# Summary of effective electron mass, minimum direct gap, volume per atom and effective hole mass for crystals of space group I4/mmm

For 6 crystals of space group I4/mmm we calculated the effective electron mass, minimum direct gap, volume per atom and effective hole mass with PBE, running the unnamed code, and the results are summarised below.

```
crystal   electron mass (mₑ)  minimum direct gap (eV)  volume per atom (Å³)  hole mass (mₑ)
Ba3In2O6                 0.3                    1.429                 17.85            1.04
Sr3Sn2O7                 0.3                    2.387                 14.69            1.35
CdPb2Cl6                 0.4                    2.442                 28.28            1.99
Sr3Hf2O7                 0.5                    3.841                 15.03            1.45
SrPb2Cl6                 1.0                    2.024                 34.55            2.58
SrPb2F6                  1.6                    4.473                 18.62            5.24
```

The largest volume per atom belongs to SrPb2Cl6 (34.55 Å³), the smallest volume per atom to Sr3Sn2O7 (14.69 Å³). In most cases a crystal with a larger effective hole mass also has a larger volume per atom.

Compare Sr3Sn2O7 and Ba3In2O6: 1.35 mₑ against 1.04 mₑ for the effective hole mass, but 14.69 Å³ against 17.85 Å³ for the volume per atom, so the volume per atom of Sr3Sn2O7 is smaller despite its larger effective hole mass. Averaged over the 3 crystals that contain lead, the volume per atom is 27.15 Å³. For the others it is 15.86 Å³.